Calculated minimum direct gap and ionisation energy for films with (010) faces

Calculations with HSE06@PBE in GPAW provide the minimum direct gap and ionisation energy of the 9 films with (010) faces compiled below. Geometries were taken from a prior relaxation with PBE.

```
crystal         crystal structure    film  minimum direct gap (eV)  ionisation energy (eV)
Cd3TeSeS(010)                Imm2   6.6 Å                    1.910                    5.86
Al2O3(010)                   Pnnm  14.6 Å                    4.944                    8.81
AlGa5As6(010)                  Cm  18.3 Å                    1.424                    5.32
Zn3TeSeS(010)                  Cm   6.1 Å                    2.916                    6.28
Al4As3F3(010)                  Cm   7.9 Å                    2.638                    6.13
ZnCdO2(010)                Pmc2_1   6.1 Å                    2.255                    7.21
Al3SbAs2(010)                Imm2  18.8 Å                    1.774                    5.21
ZnCd2Se2S(010)                 Cm   4.2 Å                    2.981                    6.51
GaAlP2(010)                Pmc2_1  20.2 Å                    2.351                    5.90
```

A larger minimum direct gap generally goes with a higher ionisation energy in this set. Zn3TeSeS(010) and ZnCdO2(010) depart from this tendency. Zn3TeSeS(010) has the larger minimum direct gap (2.916 eV against 2.255 eV), yet its ionisation energy (6.28 eV) is lower than that of ZnCdO2(010) (7.21 eV). For the 3 crystals that contain arsenic, the ionisation energy averages 5.55 eV. The other crystals average 6.76 eV. With 8.81 eV, Al2O3(010) shows the highest ionisation energy of the crystals listed, whereas Al3SbAs2(010) shows the lowest ionisation energy, 5.21 eV.